Calculations with PBE in Quantum ESPRESSO 7.5 give the Debye temperature, Fermi velocity and elastic constant C11 of the 9 elemental crystals listed here.

```
crystal     elastic Debye temperature (K)  mean Fermi velocity (×10⁵ m/s)  C11 (GPa)
Ge (Pm-3m)                            244                          13.890        147
Ag (fcc)                              215                          13.880        112
Pb (fcc)                              104                          13.566         47
W (bcc)                               368                           8.023        513
Tc (fcc)                              482                           6.714        436
Nb (bcc)                              227                           5.504        241
Pm (fcc)                              180                           4.376         55
V (bcc)                               334                           3.916        270
Sc (fcc)                              313                           2.600         70
```

There is no obvious connection here between the Fermi velocity and the Debye temperature. Of the crystals in the table, Ge has the highest Fermi velocity at 13.890 ×10⁵ m/s, and Sc has the lowest, at 2.600 ×10⁵ m/s.